Here are formation energy, minimum optical phonon frequency and mean nearest-neighbour distance for 12 crystals of space group R3m that contain nitrogen. Every value was calculated with PET-MAD-S 1.6, using UPET.

| crystal | formation energy (eV/atom) | min. optical phonon at Γ (cm⁻¹) | mean nearest-neighbour distance (Å) |
|---|---|---|---|
| YSc2InN4 | −1.57 | 106 | 2.30 |
| YSc2GaN4 | −1.60 | 89 | 2.24 |
| AlIn4Sb3N2 | 0.14 | 28 | 2.39 |
| YAlGa2N4 | −0.83 | 95 | 2.15 |
| Cu2HN | 0.55 | −414 | 1.51 |
| AlSbAsN | 0.42 | −271 | 2.16 |
| AlAsPN | 0.05 | −174 | 2.08 |
| B4Sb2PN | 0.39 | −67 | 1.93 |
| NaAsIN | 0.05 | −130 | 2.53 |
| GaB4N5 | −0.94 | 148 | 1.57 |
| YSc2AlN4 | −1.86 | 128 | 2.22 |
| B5Sb2N3 | 0.32 | −34 | 1.79 |

In general, a higher formation energy goes with a lower minimum optical phonon frequency in this table. Against the tendency, B5Sb2N3 and AlAsPN stand the other way round in minimum optical phonon frequency: B5Sb2N3 has the higher formation energy (0.32 eV/atom vs. 0.05 eV/atom), but a minimum optical phonon frequency of −34 cm⁻¹, which is higher than −174 cm⁻¹. Another case that goes against the trend is GaB4N5 versus YSc2GaN4. GaB4N5 has the higher formation energy (−0.94 eV/atom against −1.60 eV/atom), yet its minimum optical phonon frequency of 148 cm⁻¹ is higher than the 89 cm⁻¹ of YSc2GaN4.

In the table above, any negative phonon frequency should be read as an imaginary one. That tells you the structure is not stable as it stands.